Maximum atomic spin moment, formation energy and degree of spin polarisation near the Fermi level of crystals of four elements

For 9 crystals of four elements, the maximum atomic spin moment, formation energy and degree of spin polarisation near the Fermi level were computed at the PBEsol level in GPAW and are listed here.

```json
[
  {"crystal": "ZnCr4SnC2", "structure": "P-6m2", "max. spin moment of an atom (μB)": 0.60, "formation energy (eV/atom)": -0.0114, "degree of spin polarisation (%)": 4},
  {"crystal": "Mn6InSnC2", "structure": "P4/mmm", "max. spin moment of an atom (μB)": 1.25, "formation energy (eV/atom)": -0.0539, "degree of spin polarisation (%)": 39},
  {"crystal": "MnFeNi5Pt", "structure": "P4/mmm", "max. spin moment of an atom (μB)": 3.17, "formation energy (eV/atom)": -0.1100, "degree of spin polarisation (%)": 29},
  {"crystal": "Mn4FeNiB4", "structure": "C2/m", "max. spin moment of an atom (μB)": 1.60, "formation energy (eV/atom)": -0.3578, "degree of spin polarisation (%)": 12},
  {"crystal": "Cu2SiPbO6", "structure": "R3", "max. spin moment of an atom (μB)": 0.64, "formation energy (eV/atom)": -1.1511, "degree of spin polarisation (%)": 97},
  {"crystal": "Cs2HfVBr6", "structure": "P-3m1", "max. spin moment of an atom (μB)": 1.64, "formation energy (eV/atom)": -1.4155, "degree of spin polarisation (%)": 75},
  {"crystal": "TiFeSb2O6", "structure": "Pmm2", "max. spin moment of an atom (μB)": 3.41, "formation energy (eV/atom)": -1.6796, "degree of spin polarisation (%)": 84},
  {"crystal": "MnMoB2O6", "structure": "R-3", "max. spin moment of an atom (μB)": 4.22, "formation energy (eV/atom)": -1.9705, "degree of spin polarisation (%)": 100},
  {"crystal": "SrCaMn2O5", "structure": "Pmmm", "max. spin moment of an atom (μB)": 3.11, "formation energy (eV/atom)": -2.2359, "degree of spin polarisation (%)": 27}
]
```

At the top of the range for maximum atomic spin moment was MnMoB2O6 with 4.22 μB. At the bottom was ZnCr4SnC2 with 0.60 μB. Crystals with a higher formation energy mostly had a smaller maximum atomic spin moment, though not in every case.

Comparing MnFeNi5Pt with Cu2SiPbO6 gave an exception. MnFeNi5Pt had a higher formation energy, -0.1100 eV/atom against -1.1511 eV/atom, and still a maximum atomic spin moment that was larger, 3.17 μB against 0.64 μB. The mean maximum atomic spin moment was 2.84 μB among the 4 crystals that contain oxygen and 1.65 μB among the rest.